This exercise uses 12 crystals of the CsCl type. Their density of states near the Fermi level and Fermi velocity come from calculations with r2SCAN in VASP. The atomic positions and cells had already been relaxed with PBEsol. The mean atomic mass does not come from the calculations. It is found from the formula alone.

| crystal | mean atomic mass (u) | DOS within 0.2 eV of the Fermi level (states/eV per atom) | mean Fermi velocity (×10⁵ m/s) |
|---|---|---|---|
| GaNi | 64.2 | 0.409 | 7.31 |
| IrSi | 110.2 | 1.096 | 3.57 |
| TlBi | 206.7 | 0.532 | 12.04 |
| ScRu | 73.0 | 0.781 | 5.97 |
| MnCo | 56.9 | 0.745 | 3.48 |
| ScAu | 121.0 | 0.614 | 6.15 |
| YAl | 57.9 | 0.308 | 6.06 |
| LuAu | 186.0 | 0.454 | 7.90 |
| CoPt | 127.0 | 0.790 | 4.60 |
| CoRh | 80.9 | 0.650 | 5.41 |
| NbW | 138.4 | 0.557 | 8.51 |
| NaS | 27.5 | 0.852 | 5.26 |

Sort the crystals by Fermi velocity. The density of states near the Fermi level then mostly falls. So a higher Fermi velocity tends to mean a lower density of states near the Fermi level. The trend has exceptions. One is NbW. Its Fermi velocity is 8.51 ×10⁵ m/s, above the 6.06 ×10⁵ m/s of YAl. But its density of states near the Fermi level, 0.557 states/eV per atom, is higher than the 0.308 states/eV per atom of YAl.

The Fermi velocity of ScRu is 5.97 ×10⁵ m/s, close to the 6.06 ×10⁵ m/s of YAl. The density of states near the Fermi level, however, is 0.781 states/eV per atom for ScRu and 0.308 states/eV per atom for YAl. On average, the Fermi velocity is 4.50 ×10⁵ m/s for the crystals that contain cobalt, of which there are 3. It is 6.97 ×10⁵ m/s for the rest. The Fermi velocity ranges from 3.48 ×10⁵ m/s for MnCo to 12.04 ×10⁵ m/s for TlBi.